The minimum direct gaps of 8 crystals of two elements were calculated with revPBE, using PySCF, and are collected in the table. Before these calculations, the structures were relaxed with r2SCAN. The mean atomic mass needs no calculation beyond the formula itself.

```
crystal           minimum direct gap (eV)  mean atomic mass (u)
SiGe (wurtzite)                       0.5                 50.36
ZnO (rock salt)                       2.3                 40.69
In3Ru (P4_2/mnm)                      0.6                111.38
ZnS (P3m1)                            2.2                 48.72
ZnSe (P3m1)                           1.4                 72.18
CaO (rock salt)                       4.0                 28.04
MgO (rock salt)                       4.9                 20.15
ZnTe (P3m1)                           1.4                 96.49
```

The minimum direct gap ranges from 0.5 eV for SiGe to 4.9 eV for MgO. On the whole, the mean atomic mass is lower where the minimum direct gap is larger. The tendency does not hold for ZnTe and SiGe. Although ZnTe has the larger minimum direct gap of the two (1.4 eV, 0.5 eV), its mean atomic mass of 96.49 u is higher than the 50.36 u of SiGe.